### Comparing maximum zone-centre phonon frequency without LO shift, band gap and lattice parameter a in crystals of space group R3m that contain tellurium

Each row of the table is one of 13 crystals of space group R3m that contain tellurium, and the columns give the maximum zone-centre phonon frequency without LO shift, band gap and lattice parameter a. These numbers were not measured but calculated, with optB88-vdW in CP2K 2026.2.

```
crystal     max. phonon at Γ, no LO shift (cm⁻¹)  band gap (eV)   a (Å)
MoTe2                                     269.94            0.8  3.6242
GeSnTeSe                                  167.88            0.6  4.2905
ZnCdTeSe                                  203.62            0.5  4.4006
GeSb2Te2S2                                227.11            0.5  4.1559
BiSbTeSe2                                 172.25            0.4  4.2840
SnBiSbTe4                                 151.03            0.4  4.4884
GeBiSbTe4                                 168.08            0.3  4.3912
BiSbTe2Se                                 162.14            0.2  4.3533
NbTe2                                     225.07            0.0  3.7532
HgSnTeSe                                  113.37            0.0  4.3788
Ga2TeSe2                                  224.45            0.0  3.8421
Al2TeSe2                                  338.93            0.0  3.8151
ReTeS                                     359.75            0.0  3.3669
```

Of all the crystals in the table, ReTeS has the highest maximum zone-centre phonon frequency without LO shift, at 359.75 cm⁻¹, and HgSnTeSe has the lowest maximum zone-centre phonon frequency without LO shift, at 113.37 cm⁻¹. In this table, a higher maximum zone-centre phonon frequency without LO shift mostly comes with a smaller lattice parameter a. We should read this as a tendency, since not every pair of crystals follows it.

ZnCdTeSe does not follow this pattern. Its maximum zone-centre phonon frequency without LO shift of 203.62 cm⁻¹ is higher than the 167.88 cm⁻¹ of GeSnTeSe, yet its lattice parameter a, 4.4006 Å, is larger than that of GeSnTeSe (4.2905 Å). Let us look at one more case that does not follow the pattern. For GeBiSbTe4 the maximum zone-centre phonon frequency without LO shift is 168.08 cm⁻¹ and for BiSbTe2Se it is 162.14 cm⁻¹, so GeBiSbTe4 has the higher maximum zone-centre phonon frequency without LO shift. Even so, its lattice parameter a of 4.3912 Å is larger than the value of 4.3533 Å for BiSbTe2Se. On average, the maximum zone-centre phonon frequency without LO shift is 144.09 cm⁻¹ for the 3 crystals that contain tin and 235.13 cm⁻¹ for all the others.